**Table of formation energy and volume per atom for crystals of space group C2/c that contain cobalt**

The values in this table are formation energy and volume per atom for 8 crystals of space group C2/c that contain cobalt, calculated in the unnamed plane-wave code at the PBEsol level. The mean atomic mass column comes from the chemical formula alone, not from the calculations.

| crystal | formation energy (eV/atom) | mean atomic mass (u) | volume per atom (Å³) |
|---|---|---|---|
| Co5B2 | −0.23 | 45.18 | 8.880 |
| Co4B3 | −0.34 | 38.31 | 8.032 |
| SrCoGe2O6 | −1.81 | 38.78 | 12.370 |
| CoCu3 | 0.11 | 62.39 | 11.085 |
| LiCo2O3 | −1.18 | 28.80 | 8.291 |
| AlCo2Cu | −0.10 | 52.10 | 11.251 |
| CoNiRuGe6 | −0.18 | 72.72 | 15.426 |
| Fe4Co | 0.01 | 56.46 | 9.821 |

The volume per atom and the mean atomic mass broadly move together here. A larger volume per atom usually means a higher mean atomic mass, though not in every case. SrCoGe2O6 and Fe4Co are a case where the trend breaks. Although SrCoGe2O6 has the larger volume per atom, at 12.370 Å³ versus 9.821 Å³, its mean atomic mass is lower, at 38.78 u versus 56.46 u.